## Calculated Debye temperature, band gap, bulk modulus and longitudinal speed of sound for crystals of space group P2_1/c

We now look at 10 crystals of space group P2_1/c. Their Debye temperature, band gap, bulk modulus and longitudinal speed of sound, as given below, come from PBEsol calculations carried out in the unnamed plane-wave code. We should remember that PBEsol tends to give band gaps below the measured values.

```
crystal,elastic Debye temperature (K),band gap (eV),bulk modulus (GPa),longitudinal speed of sound (km/s)
Al4RuOs,459,0.0,182.5,6.13
ZnP4,413,0.0,68.5,5.78
NiPtAs4,379,0.0,142.0,5.18
ZrSe2,251,0.2,49.5,3.78
NaSb,154,0.4,21.9,2.83
BeCuN,481,0.4,144.6,6.53
GeSnO4,628,1.0,231.1,7.37
SrMgO4,501,2.7,104.2,6.41
BaCaO4,381,2.8,81.6,5.34
Ca2SiO4,526,4.8,93.4,7.02
```

There is a general tendency for the Debye temperature to be higher in crystals whose longitudinal speed of sound is higher. An exception appears with BeCuN and SrMgO4. The Debye temperature of BeCuN is lower (481 K, against 501 K for SrMgO4), even though BeCuN has the higher longitudinal speed of sound (6.53 km/s, against 6.41 km/s). GeSnO4 has the highest longitudinal speed of sound of the table, 7.37 km/s. At the other end is NaSb, with 2.83 km/s.